# Crystals that contain gallium, band gap, density, maximum zone-centre phonon frequency without LO shift and mean nearest-neighbour distance

This entry collects 8 crystals that contain gallium. For each one I list the band gap, density, maximum zone-centre phonon frequency without LO shift and mean nearest-neighbour distance, calculated in VASP 6.6.1 at the r2SCAN+rVV10 level.

| crystal | band gap (eV) | density (g/cm³) | max. phonon at Γ, no LO shift (cm⁻¹) | mean nearest-neighbour distance (Å) |
|---|---|---|---|---|
| Ga2TeS (P-6m2) | 0.292 | 4.8 | 318.6 | 2.460 |
| Ga2TeSe (P-3m1) | 0.913 | 5.2 | 297.3 | 2.497 |
| GaInSb2 (P3m1) | 0.000 | 5.6 | 211.4 | 2.700 |
| GaAs (zinc blende) | 1.000 | 5.3 | 268.6 | 2.446 |
| GaInS2 (P-6m2) | 1.502 | 4.3 | 340.7 | 2.430 |
| GaN (P-6m2) | 1.734 | 5.3 | 737.2 | 1.850 |
| GaInS2 (P-3m1) | 1.499 | 4.3 | 332.2 | 2.430 |
| GaCuS2 (P4/mmm) | 0.000 | 5.3 | 323.8 | 2.466 |

The maximum zone-centre phonon frequency without LO shift of GaN, 737.2 cm⁻¹, is the highest maximum zone-centre phonon frequency without LO shift here, while that of GaInSb2, 211.4 cm⁻¹, is the lowest maximum zone-centre phonon frequency without LO shift. Crystals with a higher maximum zone-centre phonon frequency without LO shift mostly have a smaller mean nearest-neighbour distance, though not in every case. GaCuS2 and GaAs do not fit the trend: maximum zone-centre phonon frequency without LO shift 323.8 cm⁻¹ against 268.6 cm⁻¹, yet mean nearest-neighbour distance 2.466 Å against 2.446 Å, so the mean nearest-neighbour distance of GaCuS2 is larger.